For 15 crystals that contain magnesium, the density and volume per atom were calculated with PET-OMat-S. The calculations were done in UPET. The table shows the results. Unlike the other values, the mean atomic mass is not a result of the calculations. It is taken from the formula.

| crystal | structure | density (g/cm³) | mean atomic mass (u) | volume per atom (Å³) |
|---|---|---|---|---|
| MgHg2N2 | P-3m1 | 10.222 | 91 | 14.7 |
| MgAuSb | half-Heusler | 8.193 | 114 | 23.2 |
| MgHfCdGeO6 | R3 | 7.046 | 48 | 11.4 |
| MgCdO2 | R-3m | 6.017 | 42 | 11.6 |
| MgZn2GaInO6 | Pm | 5.319 | 40 | 12.4 |
| Y2MgGe2 | P4/mbm | 5.130 | 69 | 22.5 |
| MgCd2Te3 | Cmc2_1 | 4.898 | 105 | 35.7 |
| MgCoO2 | Pmn2_1 | 3.902 | 29 | 12.3 |
| MgZnCd2S4 | P3m1 | 3.848 | 55 | 23.9 |
| Mg14FeCuO16 | P4/mmm | 3.821 | 22 | 9.7 |
| Mg3InC | Pm-3m | 3.642 | 40 | 18.2 |
| Mg2MnB6 | C2/m | 3.522 | 19 | 8.8 |
| Mg2ScVO6 | Cc | 3.311 | 24 | 12.1 |
| SrMgCl4 | P4/mmm | 2.783 | 42 | 25.2 |
| Mg3SbH3 | Pm-3m | 2.268 | 28 | 20.7 |

Among these crystals, the volume per atom is largest for MgCd2Te3, with 35.7 Å³. It is smallest for Mg2MnB6, with 8.8 Å³. The volume per atom and the mean atomic mass seem to rise together. There may be exceptions to this. Comparing Mg3SbH3 and MgHfCdGeO6 shows an exception. The volume per atom is larger for Mg3SbH3 (20.7 Å³) than for MgHfCdGeO6 (11.4 Å³). The mean atomic mass, however, is lower for Mg3SbH3 (28 u) than for MgHfCdGeO6 (48 u). A mean volume per atom of 11.6 Å³ is found for the 6 crystals that contain oxygen. The remaining crystals give a mean of 21.4 Å³.